### Worked example with crystals of space group P4/mmm and their density of states near the Fermi level, minimum optical phonon frequency and Fermi velocity

For this exercise we took 15 crystals of space group P4/mmm and calculated their density of states near the Fermi level, minimum optical phonon frequency and Fermi velocity with PBEsol, using VASP 6.6.1. The results are in the table.

```
crystal  DOS within 0.2 eV of the Fermi level (states/eV per atom)  min. optical phonon at Γ (cm⁻¹)  mean Fermi velocity (×10⁵ m/s)
ZrSiN2                                                         0.4                             -364                             7.4
AlSnTe2                                                        0.4                               45                             6.0
Ga2NiPt                                                        0.5                               71                             6.4
ZrHfSi2                                                        0.2                               93                             3.9
TaIr2W                                                         0.6                              101                             6.2
CuPt2W                                                         0.4                              101                             5.9
HfCrFe2                                                        1.1                              103                             2.1
FePd3                                                          0.8                              105                             4.5
Fe2PdRu                                                        1.6                              127                             2.0
NiCu2Ag                                                        0.5                              132                             4.8
TaRh                                                           0.7                              140                             6.3
NiSi2                                                          0.4                              179                             6.5
TaNbC2                                                         0.3                              184                             8.7
WSi2                                                           0.6                              207                             3.6
Li3Sb                                                          0.5                              211                             5.5
```

Looking down the minimum optical phonon frequency column, we found the largest value for Li3Sb (211 cm⁻¹) and the smallest for ZrSiN2 (-364 cm⁻¹). Sorting the crystals by minimum optical phonon frequency did not put the density of states near the Fermi level in any clear order. The minimum optical phonon frequency alone did not fix the density of states near the Fermi level. For example, CuPt2W (101 cm⁻¹) and HfCrFe2 (103 cm⁻¹) were very close in minimum optical phonon frequency, but their density of states near the Fermi level values, 0.4 states/eV per atom and 1.1 states/eV per atom, were clearly apart. Some frequencies in the table came out negative. By convention, these represented imaginary frequencies, which meant the structure could not remain stable as it was.